# Table of calculated maximum zone-centre phonon frequency without LO shift and volume per atom: crystals of space group R32

The values in this table come from SevenNet-l3i5 calculations in SevenNet 0.13.0 and cover the maximum zone-centre phonon frequency without LO shift and volume per atom of 15 crystals of space group R32. The mean atomic mass column derives from the formula of each crystal, not from the calculations. Whether each of these crystals can actually be made lies outside what such calculations show, and some exist only on paper.

| crystal | max. phonon at Γ, no LO shift (cm⁻¹) | volume per atom (Å³) | mean atomic mass (u) |
|---|---|---|---|
| LaYAl2Se6 | 283.9 | 23.9 | 75.6 |
| Al3S2 | 341.6 | 24.5 | 29.0 |
| LaYAl2S6 | 374.1 | 20.3 | 47.4 |
| Ca2Au3Sb3O8 | 380.1 | 15.2 | 72.8 |
| CrAlWN3 | 647.8 | 9.3 | 50.8 |
| Ca6Ti2CoPdO12 | 652.0 | 12.6 | 31.5 |
| LaAl2BiO6 | 712.5 | 11.1 | 49.8 |
| LaLuAl2O6 | 725.3 | 10.6 | 46.4 |
| LaScAl2O6 | 729.7 | 10.5 | 33.4 |
| YScAl2O6 | 734.2 | 10.1 | 28.4 |
| YTiAl2O6 | 740.3 | 9.9 | 28.7 |
| SrZrAl2O6 | 752.2 | 10.5 | 32.9 |
| SrHfAl2O6 | 757.1 | 10.4 | 41.6 |
| SrTiAl2O6 | 805.3 | 10.3 | 28.5 |
| Ca2SiCO6 | 1329.5 | 13.5 | 21.6 |

Where the maximum zone-centre phonon frequency without LO shift is higher, the mean atomic mass is mostly lower. LaAl2BiO6 departs from this tendency: its maximum zone-centre phonon frequency without LO shift is higher than that of Al3S2 (712.5 cm⁻¹ against 341.6 cm⁻¹), yet its mean atomic mass is higher (49.8 u against 29.0 u). Another exception involves SrHfAl2O6 and Ca6Ti2CoPdO12. The maximum zone-centre phonon frequency without LO shift of SrHfAl2O6 is higher than that of Ca6Ti2CoPdO12, at 757.1 cm⁻¹ versus 652.0 cm⁻¹, but its mean atomic mass of 41.6 u is higher than the 31.5 u of Ca6Ti2CoPdO12.